### Calculated elastic constant C11, volume per atom and band gap of crystals that contain nitrogen

In what follows, 9 crystals that contain nitrogen are compared by their elastic constant C11, volume per atom and band gap, all calculated with WC in SIESTA 5.4.2.

| crystal | structure | C11 (GPa) | volume per atom (Å³) | band gap (eV) |
|---|---|---|---|---|
| MgGeN2 | R-3m | 431.8 | 9.7 | 2.06 |
| ScInN2 | R-3m | 375.8 | 12.0 | 1.84 |
| MgSnN2 | R-3m | 374.2 | 11.5 | 1.62 |
| BN | rock salt | 566.9 | 5.4 | 1.25 |
| Ti2N2O | I4/mmm | 218.0 | 14.1 | 0.55 |
| CuBiNF | P3m1 | 94.8 | 17.0 | 0.44 |
| NbMo3N4 | Pm-3m | 641.3 | 10.2 | 0.00 |
| InN | zinc blende | 158.9 | 15.9 | 0.00 |
| MgPbN2 | R-3m | 292.1 | 12.8 | 0.00 |

Of the crystals listed, NbMo3N4 has the highest elastic constant C11, 641.3 GPa, and CuBiNF the lowest, 94.8 GPa. In general, a higher elastic constant C11 goes with a smaller volume per atom, though not in every case. One exception is ScInN2: its elastic constant C11 is higher than that of MgSnN2 (375.8 GPa against 374.2 GPa), yet its volume per atom, 12.0 Å³, is larger than that of MgSnN2, 11.5 Å³. Going down the group in the series MgGeN2 431.8 GPa, MgSnN2 374.2 GPa, MgPbN2 292.1 GPa, the elastic constant C11 decreases throughout.